**Change in volume per atom and density of states near the Fermi level of point defects in crystals that contain zirconium**

Below are the change in volume per atom and density of states near the Fermi level of 7 point defects in crystals that contain zirconium. Each value was computed with LDA in the unnamed plane-wave code.

| crystal | crystal structure | defect | change in volume (%) | DOS within 0.4 eV of the Fermi level (states/eV per atom) |
|---|---|---|---|---|
| Zr5Si2C3 | R-3m | As-doped, cell of 30 atoms | 0.1 | 0.3 |
| ZrHfC | Pmn2_1 | Mo-doped, cell of 24 atoms | -1.7 | 0.6 |
| Zr3Hf3C2N2 | Pm | S-doped, cell of 30 atoms | 2.6 | 0.5 |
| Zr2NbMoN4 | Pmm2 | Ta-doped, cell of 32 atoms | 0.0 | 0.4 |
| ZrHf2Ti2N5 | R3m | Ta-doped, cell of 40 atoms | -0.7 | 0.3 |
| Zr3HfTiN5 | R3m | 20% C | 1.6 | 0.3 |
| ZrHfAs3Se | Cmm2 | P-doped, +3% biaxial strain in the (110) plane, cell of 24 atoms | -0.3 | 0.2 |

No crystal in the table exceeds the change in volume per atom of S-doped Zr3Hf3C2N2, which is 2.6 %, and none falls below that of Mo-doped ZrHfC, which is -1.7 %. The table shows no clear relation between change in volume per atom and density of states near the Fermi level. The 4 crystals that contain nitrogen have a mean change in volume per atom of 0.9 %. For the others the mean is -0.6 %.